Calculated values of elastic constant C11 and bulk modulus across crystals that contain silicon

We compute the elastic constant C11 and bulk modulus of 16 crystals that contain silicon with PBEsol, using Quantum ESPRESSO, and collect the results in the table below.

```
crystal	C11 (GPa)	bulk modulus (GPa)
FeSi (CsCl type)	468	260.3
Ge2SiN4 (spinel)	443	262.0
GeSiC2 (R3m)	426	181.7
TiSi3C4 (P3m1)	415	204.7
Co3IrSi4 (R3)	384	248.7
WSi2C3 (I-4m2)	378	226.2
ZrSiC2 (P6_3mc)	277	166.0
ZrSiC2 (P3m1)	272	165.2
Mg4SiSnO8 (F-43m)	243	158.4
Ni2Si (I4/mmm)	233	187.3
Si7Sn (P-4m2)	164	84.7
Si3Sn (R3m)	135	73.7
Si3P4 (P-43m)	128	74.2
SiGeSn2 (P-4m2)	103	55.8
Ca2Si (antifluorite)	85	39.0
SiSe2 (P3_221)	38	27.9
```

The elastic constant C11 and the bulk modulus follow a common trend: where the elastic constant C11 is higher, the bulk modulus is usually higher too. Compared with WSi2C3, GeSiC2 has a higher elastic constant C11 (426 GPa against 378 GPa), yet a lower bulk modulus (181.7 GPa against 226.2 GPa), contrary to the trend. The highest bulk modulus belongs to Ge2SiN4 (262.0 GPa) and the lowest bulk modulus to SiSe2 (27.9 GPa).